# Table of formation energy, Fermi velocity and mean nearest-neighbour distance for crystals of three elements

This exercise uses 11 crystals of three elements. Their formation energy, Fermi velocity and mean nearest-neighbour distance come from calculations with TM in VASP. The mean atomic mass was worked out from the formula. It is not a result of the calculations.

```
crystal	formation energy (eV/atom)	mean atomic mass (u)	mean Fermi velocity (×10⁵ m/s)	mean nearest-neighbour distance (Å)
InNiBi (half-Heusler)	-0.0487	127.50	7.517	2.74
InNiSb (half-Heusler)	-0.2046	98.42	7.193	2.67
Sc2AsS (R-3m)	-1.7431	49.22	6.338	2.66
Fe2PtSn (F-43m)	-0.1691	106.37	5.728	2.67
NbPtMo2 (P4/mmm)	-0.1458	119.97	5.060	2.76
NbPtRu2 (P4/mmm)	-0.4128	122.53	4.614	2.74
Fe2NiSn (F-43m)	-0.1172	72.27	4.606	2.57
NbAlCo2 (Heusler)	-0.4722	59.44	3.945	2.56
HfNbN2 (Pmm2)	-1.3702	74.85	3.293	2.25
TiAl2Co (P4/mmm)	-0.4956	40.19	3.137	2.54
NbCo2Ir (Heusler)	-0.0619	100.75	2.470	2.59
```

Of all the crystals, InNiBi has the highest formation energy. It is −0.0487 eV/atom. At the other end stands Sc2AsS, with −1.7431 eV/atom. Crystals with a higher mean atomic mass mostly have a higher formation energy as well. The trend fails for NbPtRu2 and Fe2NiSn. Their mean atomic mass values are 122.53 u and 72.27 u. Their formation energy values are −0.4128 eV/atom and −0.1172 eV/atom. The formation energy of NbPtRu2 is lower, although its mean atomic mass is higher. On average, the formation energy is −0.1235 eV/atom for the crystals that contain nickel, of which there are 3. It is −0.6088 eV/atom for the rest.